**Formation energy and volume per atom for a set of crystals of space group C2/m**

The table below lists the formation energy and volume per atom of 16 crystals of space group C2/m, as calculated with LDA in VASP 6.6.1. It should be kept in mind that the mean atomic mass depends only on the formula and is not a computed result.

```
crystal     mean atomic mass (u)  formation energy (eV/atom)  volume per atom (Å³)
Ta2NbAl9                      58                       -0.37                15.313
Sc2AlGa3N6                    34                       -1.18                 9.628
HfPbH6                        49                       -0.07                 8.251
ScGaN2                        36                       -1.29                10.131
Zr4ZnPt                      104                       -0.46                19.105
TaMo5N6                       62                       -0.94                 9.805
Ba2LaTaO6                     69                       -3.50                15.489
TaNbAl2Se8                    80                       -0.67                20.961
CsK4                          58                        0.01                69.712
SiGePb2O8                     54                       -1.76                10.986
Ni5Pd2                        72                        0.06                11.365
FeCoNi2                       58                        0.01                10.182
Ti2TaNbSe8                    83                       -0.87                20.544
Ge3Sn                         84                        0.05                25.393
Sc2GaN3                       34                       -1.63                10.389
CoNi2Ru                       69                        0.11                10.788
```

If the crystals are compared pairwise, the one with the larger volume per atom mostly also has the higher mean atomic mass. If CsK4 is compared with Ni5Pd2, the tendency is seen to be reversed. The volume per atom of CsK4 (69.712 Å³) is larger than that of Ni5Pd2 (11.365 Å³), whereas its mean atomic mass (58 u) is lower than that of Ni5Pd2 (72 u). The largest volume per atom in the table is found for CsK4, at 69.712 Å³, and the smallest volume per atom for HfPbH6, at 8.251 Å³.